The mean nearest-neighbour distance, Young's modulus and bulk modulus of crystals that contain nickel

Using MACE and the MACE-MPA-0 method, we computed the mean nearest-neighbour distance, Young's modulus and bulk modulus for 13 crystals that contain nickel, and the table gathers them in one place.

| crystal | structure | mean nearest-neighbour distance (Å) | Young's modulus (GPa) | bulk modulus (GPa) |
|---|---|---|---|---|
| GaNi2Bi | Pmn2_1 | 2.52 | 73.2 | 86.9 |
| Mg3Mn2Ni | P4/mmm | 2.76 | 88.3 | 62.1 |
| NiSnSe | P2_13 | 2.49 | 99.4 | 89.1 |
| MnNi2Sn | Heusler | 2.63 | 116.2 | 145.7 |
| NiAsP | Pca2_1 | 2.30 | 145.0 | 132.7 |
| Co2Ni3Si10 | R-3m | 2.32 | 162.4 | 178.8 |
| NiPd2PtSi4 | P-1 | 2.39 | 168.8 | 158.9 |
| CoNi2Cu4Pt | P4/mmm | 2.55 | 171.6 | 163.7 |
| NiCu2Pt | R-3m | 2.54 | 173.8 | 169.3 |
| Mn2Fe3Ni7 | Pmmm | 2.51 | 247.8 | 174.9 |
| Mn2Co3Ni3 | P-4m2 | 2.51 | 251.8 | 177.7 |
| Ni3Ru4 | I4/mmm | 2.59 | 321.9 | 244.5 |
| NiIr3 | Cu3Au type | 2.69 | 426.7 | 341.4 |

The highest Young's modulus belongs to NiIr3 (426.7 GPa), while GaNi2Bi has the lowest (73.2 GPa). There is a general tendency in the table for a higher Young's modulus to go along with a higher bulk modulus. One exception is NiCu2Pt. Its Young's modulus of 173.8 GPa is higher than the 162.4 GPa of Co2Ni3Si10, but its bulk modulus, at 169.3 GPa, is lower than that of Co2Ni3Si10, at 178.8 GPa.